**Computed electron affinity and band gap for a set of films that contain aluminium**

Each of the 16 films that contain aluminium in this table has its electron affinity and band gap from a revTPSS calculation run in VASP 6.6.1. All geometries had first been relaxed with r2SCAN, a different method from the one used here.

| crystal | crystal structure | film | electron affinity (eV) | band gap (eV) |
|---|---|---|---|---|
| Al7As5P2(110) | – | 14 Å, P at the surface | 4.54 | 0.87 |
| AlAs(110) | – | 14 Å, As at the surface | 4.50 | 0.90 |
| Al7Sb2As5(110) | – | 14 Å, Sb at the surface | 4.46 | 0.35 |
| Al2GaAs2P(010) | Imm2 | 11.9 Å | 4.21 | 1.12 |
| AlGa2Sb2As(100) | Imm2 | 8.6 Å | 4.14 | 0.56 |
| Al4GaSb5(100) | Imm2 | 8.7 Å | 4.10 | 0.77 |
| AlInSbP(11-20) | R3m | 8.5 Å | 3.97 | 1.15 |
| AlSiP3(001) | Pnma | 6.1 Å | 3.92 | 1.29 |
| AlGa4Sb5(100) | Imm2 | 4.3 Å | 3.80 | 1.11 |
| AlP(11-20) | wurtzite | 15.4 Å | 3.79 | 1.93 |
| AlGa2In2Sb5(11-20) | R3m | 4.5 Å | 3.73 | 1.20 |
| Al3In2P5(11-20) | R3m | 4.0 Å | 3.61 | 2.20 |
| ScAl2InN4(11-20) | P3m1 | 8.3 Å | 3.14 | 1.54 |
| AlN(10-10) | wurtzite | 16.2 Å | 2.70 | 2.91 |
| Sc3AlInN5(010) | Imm2 | 4.5 Å | 2.66 | 1.20 |
| Al2O3(100) | C2/m | 11.5 Å | 2.25 | 4.63 |

The largest electron affinity in the table belongs to Al7As5P2(110), at 4.54 eV, and the smallest electron affinity to Al2O3(100), at 2.25 eV. In most rows, electron affinity and band gap pull in opposite directions: a larger electron affinity usually comes with a smaller band gap. The rule does not hold for every pair. AlP(11-20) has a larger electron affinity than Sc3AlInN5(010) (3.79 eV against 2.66 eV), yet a larger band gap (1.93 eV against 1.20 eV). Those that contain nitrogen, 3 in all, reach a mean electron affinity of 2.83 eV, while the remaining crystals average 3.92 eV.